The following table covers 12 crystals of space group P-6m2. It shows their calculated mean nearest-neighbour distance and density, obtained with PBEsol in SIESTA.

\begin{tabular}{lrr}
\hline
crystal & mean nearest-neighbour distance (Å) & density (g/cm³) \\
\hline
Na4SrCO & 2.40 & 2.4 \\
Cu3SbP & 2.27 & 6.2 \\
Ga2CO & 2.02 & 5.9 \\
V2CO & 2.07 & 6.2 \\
Al6CoAg & 2.48 & 4.3 \\
Pb4Se3S & 2.96 & 6.5 \\
HfMo3N4 & 2.15 & 10.5 \\
RbSn2AsBr2 & 3.13 & 4.9 \\
LuAuSi & 2.65 & 11.9 \\
In2Ni3Cu & 2.49 & 8.4 \\
Al3Cu3Ru2 & 2.44 & 6.9 \\
TaW2CN2 & 2.19 & 15.8 \\
\hline
\end{tabular}

Of all the crystals here, RbSn2AsBr2 has the largest mean nearest-neighbour distance, with 3.13 Å. The smallest mean nearest-neighbour distance is found for Ga2CO, with 2.02 Å. Put the mean nearest-neighbour distance column next to the density column and no pattern appears. In this set there is no clear link between them.